### Calculated volume per atom and formation energy of crystals of four elements

The table below lists the volume per atom and formation energy of 7 crystals of four elements, as calculated with PBE in VASP. The mean atomic mass is included for reference. It is determined by the formula, not by the calculations.

| crystal | structure | mean atomic mass (u) | volume per atom (Å³) | formation energy (eV/atom) |
|---|---|---|---|---|
| HoVB3C | Pbam | 43.4 | 9.6 | −0.569 |
| NaLiTi2O4 | C2/m | 23.7 | 10.1 | −2.524 |
| NbCrW2C4 | Pmm2 | 70.1 | 10.3 | −0.110 |
| NiCu2Pd3B | Fd-3m | 73.7 | 12.5 | −0.145 |
| HfTiS2O2 | Cmmm | 53.7 | 15.7 | −2.106 |
| AlIn3Sb3N | R3m | 93.8 | 28.4 | 0.038 |
| GaIn4Sb3As2 | I-4m2 | 104.4 | 32.4 | −0.147 |

As a rule, though not without exceptions, the crystals with the higher formation energy are also those with the higher mean atomic mass. One exception is NbCrW2C4, compared with GaIn4Sb3As2. Although the formation energy of NbCrW2C4 is higher (−0.110 eV/atom against −0.147 eV/atom), its mean atomic mass (70.1 u) is lower than that of GaIn4Sb3As2 (104.4 u). The highest formation energy in the table belongs to AlIn3Sb3N (0.038 eV/atom). The lowest belongs to NaLiTi2O4 (−2.524 eV/atom). As is usual for PBE, the volumes are slightly larger than measured. The densities are correspondingly slightly too low. The calculations say nothing about whether these crystals can be made, and some of them have so far existed only on paper.